### Calculated formation energy and mean nearest-neighbour distance of crystals that contain cadmium

Calculated values of formation energy and mean nearest-neighbour distance are given below for 18 crystals that contain cadmium. All were obtained with SevenNet-0 in SevenNet.

| crystal | structure | formation energy (eV/atom) | mean nearest-neighbour distance (Å) |
|---|---|---|---|
| Ba4CdHgSn2 | R-3m | -0.619 | 3.65 |
| YCd3 | Fm-3m | -0.295 | 3.12 |
| Lu4CdPt | F-43m | -0.638 | 2.95 |
| CaMg2CdTe4 | Cm | -0.917 | 2.85 |
| ZnCd3Te2Se2 | P3m1 | -0.535 | 2.68 |
| In4CdAs4S | R3m | -0.304 | 2.63 |
| ZnCd4HgS6 | Cm | -0.572 | 2.50 |
| Zn3CdTe2S2 | Cmm2 | -0.570 | 2.50 |
| Cd3Br4F2 | I4/mmm | -1.256 | 2.46 |
| ZnCdSn2O4 | P4/mmm | -0.884 | 2.41 |
| MgZn5Cd2S8 | P3m1 | -0.821 | 2.39 |
| CaCdF4 | R-3m | -3.030 | 2.38 |
| Mg2ZnCdS2O2 | Pm | -1.410 | 2.13 |
| GaInCdO4 | Imma | -1.562 | 2.09 |
| Mg2ZnCd2O5 | Cm | -1.754 | 2.04 |
| Zn2CdO3 | R3 | -1.298 | 2.03 |
| Mg3Zn3Cd2O8 | Cm | -1.779 | 2.02 |
| Mg2Zn3CdO6 | R3 | -1.788 | 2.01 |

The mean nearest-neighbour distance and the formation energy tend to rise together, with a larger mean nearest-neighbour distance usually accompanied by a higher formation energy. The tendency does not hold for Ba4CdHgSn2 compared with In4CdAs4S. With mean nearest-neighbour distance values of 3.65 Å and 2.63 Å, their formation energies are -0.619 eV/atom and -0.304 eV/atom, so the formation energy of Ba4CdHgSn2 is lower. For MgZn5Cd2S8 (2.39 Å) and CaCdF4 (2.38 Å), the mean nearest-neighbour distance is nearly the same, whereas the formation energy is -0.821 eV/atom for the former and -3.030 eV/atom for the latter. Of the crystals listed, Ba4CdHgSn2 has the largest mean nearest-neighbour distance, at 3.65 Å, and Mg2Zn3CdO6 the smallest, at 2.01 Å.